Computed density of states near the Fermi level and work function for films that contain iridium

You'll find 15 films that contain iridium listed below together with their density of states near the Fermi level and work function, each calculated with PBEsol using Quantum ESPRESSO 7.5. For the geometries, I used structures that had been relaxed with PBE beforehand.

\begin{tabular}{lrrrr}
\hline
crystal & crystal structure & film & DOS within 0.2 eV of the Fermi level (states/eV per atom) & work function (eV) \\
\hline
LaNiIrAs2(100) & P4/nmm & 8.7 Å & 0.65 & 4.1 \\
Mg3Mn3Ir2(0001) & – & 8 Å, Mg at the surface & 1.01 & 4.2 \\
HfIrSi2(100) & Pmn2\_1 & 8.1 Å & 0.44 & 4.6 \\
Mn3Al3Ir2(0001) & – & 8 Å, Al at the surface & 0.96 & 4.7 \\
TiIrSi2(100) & Pmn2\_1 & 7.9 Å & 0.58 & 4.8 \\
Rh3IrSi4(010) & – & 9 Å, Ir at the surface & 0.29 & 4.8 \\
Ni2PtIrSi4(010) & – & 12 Å, Ir at the surface & 0.37 & 4.9 \\
IrRu(11-20) & R-3m & 9.5 Å & 1.29 & 4.9 \\
IrTe2(110) & C2/m & 9.3 Å & 0.55 & 5.0 \\
Ir5Se2O8(100) & – & 11 Å, Se at the surface & 0.69 & 5.0 \\
Mn3Ir(0001) & – & 8 Å, Mn at the surface & 1.22 & 5.1 \\
Ir5S2O8(100) & – & 11 Å, S at the surface & 0.61 & 5.4 \\
Ir2Ru(0001) & CdI2 type & 13.4 Å & 1.09 & 5.4 \\
TiIrO4(100) & I-4m2 & 7.7 Å & 0.35 & 5.9 \\
IrO2(100) & rutile & 11.4 Å & 0.83 & 6.2 \\
\hline
\end{tabular}

The work function and the density of states near the Fermi level seem to vary quite independently of each other in these crystals. IrO2(100) has the largest work function in the table, at 6.2 eV, and LaNiIrAs2(100) the smallest, at 4.1 eV.